**Results for point defects in crystals that contain aluminium: maximum gap near the Fermi level, distance to the site's neighbours and change in volume per atom**

The table lists the maximum gap near the Fermi level, distance to the site's neighbours and change in volume per atom of 13 point defects in crystals that contain aluminium, calculated with r2SCAN in VASP.

| crystal | crystal structure | defect | max. gap near the Fermi level (eV) | mean distance to neighbours (Å) | change in volume (%) |
|---|---|---|---|---|---|
| Al4As3P | Pmm2 | 12.5% Pb | 0.40 | 2.76 | 4.89 |
| GaAlN2 | P3m1 | Pb-doped, cell of 36 atoms | 1.59 | 2.24 | 3.43 |
| Al5GaN6 | Cm | 8.33% O | 3.90 | 1.96 | 1.51 |
| Al4C3 | R-3m | B-doped, −1.5% biaxial strain in the (0001) plane, cell of 28 atoms | 0.98 | 1.99 | 1.23 |
| Al2GaN3 | C222 | O-doped, cell of 24 atoms | 3.25 | 1.99 | 0.92 |
| AlIn2N3 | P3m1 | Ga-doped, cell of 36 atoms | 0.52 | 2.05 | 0.44 |
| Sr3AlO4F | I4/mcm | Ca-doped, cell of 36 atoms | 4.96 | 2.80 | 0.19 |
| Al3GaAs2P2 | Pm | 12.5% Si | 1.34 | 2.42 | 0.13 |
| YAlO3 | R32 | Ca-doped, cell of 40 atoms | 4.79 | 2.36 | −0.20 |
| Al2GaAs3 | P3m1 | 25% Si | 1.15 | 2.40 | −0.29 |
| LiZrAlPd | F-43m | Hf-doped, cell of 32 atoms | 0.95 | 2.73 | −0.33 |
| YSc3Al2N6 | Pmm2 | 8.33% O | 1.03 | 2.26 | −0.39 |
| Al2InN3 | P3m1 | Si-doped, cell of 36 atoms | 0.64 | 1.81 | −0.44 |

Of all entries, the maximum gap near the Fermi level of Ca-doped Sr3AlO4F was largest (4.96 eV), and that of Al4As3P with 12.5% Pb was smallest (0.40 eV). Comparing change in volume per atom with maximum gap near the Fermi level for these crystals gave no clear tendency in either direction.